8 films with (010) faces that contain nitrogen, each with its mean nearest-neighbour distance, band gap and surface energy. The numbers come from my r2SCAN calculations in VASP 6.6.1.

```
crystal	crystal structure	film	mean nearest-neighbour distance (Å)	band gap (eV)	surface energy (J/m²)
Ta3CN2(010)	Amm2	4.5 Å	2.003	0.00	3.70
Nb3CN2(010)	Amm2	4.6 Å	2.015	0.00	3.32
GaAlN2(010)	Cm	6.3 Å	1.838	2.74	2.22
MgSiN2(010)	Pna2_1	12.9 Å	1.795	3.54	2.18
TiMo3N2(010)	Imm2	8.4 Å	2.067	0.00	2.00
InAlN2(010)	Pna2_1	13.3 Å	1.924	1.70	1.96
In3AsPN(010)	Cm	6.1 Å	2.280	0.95	0.75
AlB3P2N2(010)	Cm	6.1 Å	1.648	1.21	0.64
```

Crystals with a larger mean nearest-neighbour distance mostly have a smaller band gap. GaAlN2(010) and AlB3P2N2(010) go against this. GaAlN2(010) has the larger mean nearest-neighbour distance (1.838 Å against 1.648 Å), yet its band gap is larger: 2.74 eV against 1.21 eV. In3AsPN(010) and Ta3CN2(010) break the tendency too. In3AsPN(010) has the larger mean nearest-neighbour distance (2.280 Å against 2.003 Å), yet its band gap is larger (0.95 eV against 0.00 eV).